# Results for crystals of space group Immm: longitudinal speed of sound and Young's modulus

For 18 crystals of space group Immm, the longitudinal speed of sound and Young's modulus were calculated with PET-OMat-S using UPET, and the results are collected in the table below.

\begin{tabular}{lrr}
\hline
crystal & longitudinal speed of sound (km/s) & Young's modulus (GPa) \\
\hline
Hf2NbC3 & 6.6 & 429.8 \\
Zr3CN2 & 7.9 & 368.5 \\
VCu2 & 5.4 & 150.1 \\
Ta2MoSi6 & 6.7 & 326.1 \\
Ag3BrCl2 & 3.0 & 22.4 \\
W2MoSi6 & 7.0 & 382.8 \\
CdPb2Se3 & 3.1 & 53.1 \\
Mg2VO3 & 8.5 & 261.7 \\
TiW3Si8 & 6.8 & 345.7 \\
Ru2MoSi6 & 6.4 & 175.8 \\
Lu2Se3 & 3.4 & 67.4 \\
Hf2VC3 & 6.6 & 412.8 \\
PdW2B2 & 5.6 & 316.0 \\
Al3CoPtRh & 5.5 & 184.1 \\
ScZr2N3 & 8.2 & 367.5 \\
Sn3Se2S & 3.8 & 59.1 \\
Hf2TaC3 & 6.2 & 449.2 \\
NiCuAu2Sn2 & 3.4 & 73.9 \\
\hline
\end{tabular}

The highest Young's modulus in the table belongs to Hf2TaC3, at 449.2 GPa, and the lowest to Ag3BrCl2, at 22.4 GPa. On the whole, the Young's modulus tends to rise with the longitudinal speed of sound. Mg2VO3 and Hf2TaC3 go against this tendency. Mg2VO3 has the higher longitudinal speed of sound (8.5 km/s against 6.2 km/s), yet its Young's modulus is lower (261.7 GPa against 449.2 GPa). For the 3 entries that contain selenium, the mean Young's modulus comes to 59.9 GPa. For all other entries it is 284.4 GPa. The Young's modulus increases at each step along Hf2VC3 412.8 GPa, Hf2NbC3 429.8 GPa, Hf2TaC3 449.2 GPa, in which a single element is replaced by the next one down its group.